## Results: maximum zone-centre phonon frequency without LO shift and mean nearest-neighbour distance for crystals of four elements

Below are the maximum zone-centre phonon frequency without LO shift and mean nearest-neighbour distance for 10 crystals of four elements. All values are my own calculations, done with SevenNet-l3i5 in SevenNet.

```
crystal     structure  max. phonon at Γ, no LO shift (cm⁻¹)  mean nearest-neighbour distance (Å)
Al2Ga2InP5       Imm2                                397.25                                 2.39
ScTaPb2S6        C2/m                                404.44                                 2.56
MgBeSi2As4        I-4                                437.01                                 2.36
AlGa2InS6          Cm                                461.78                                 2.32
YScIn2N4       I4/mmm                                468.34                                 2.32
ZrHfTi2N4        Pmmm                                572.86                                 2.19
LuAlIn2O6          R3                                619.12                                 2.02
AlNiBi2O6      P4/mmm                                657.20                                 2.05
SrTi2PbO6       Fm-3m                                789.99                                 2.14
YNbCd2O6        Fm-3m                                844.57                                 2.21
```

Sorting by maximum zone-centre phonon frequency without LO shift roughly reverses the order by mean nearest-neighbour distance, since higher maximum zone-centre phonon frequencies without LO shift tend to come with smaller mean nearest-neighbour distances. One pair that does not fit is YNbCd2O6 (maximum zone-centre phonon frequency without LO shift 844.57 cm⁻¹, mean nearest-neighbour distance 2.21 Å) and LuAlIn2O6 (maximum zone-centre phonon frequency without LO shift 619.12 cm⁻¹, mean nearest-neighbour distance 2.02 Å). The maximum zone-centre phonon frequency without LO shift of YNbCd2O6 is higher, and still its mean nearest-neighbour distance is larger. The 4 crystals that contain oxygen have a mean maximum zone-centre phonon frequency without LO shift of 727.72 cm⁻¹, the others one of 456.95 cm⁻¹. YNbCd2O6 has the highest maximum zone-centre phonon frequency without LO shift in the table, 844.57 cm⁻¹, and Al2Ga2InP5 has the lowest maximum zone-centre phonon frequency without LO shift, 397.25 cm⁻¹.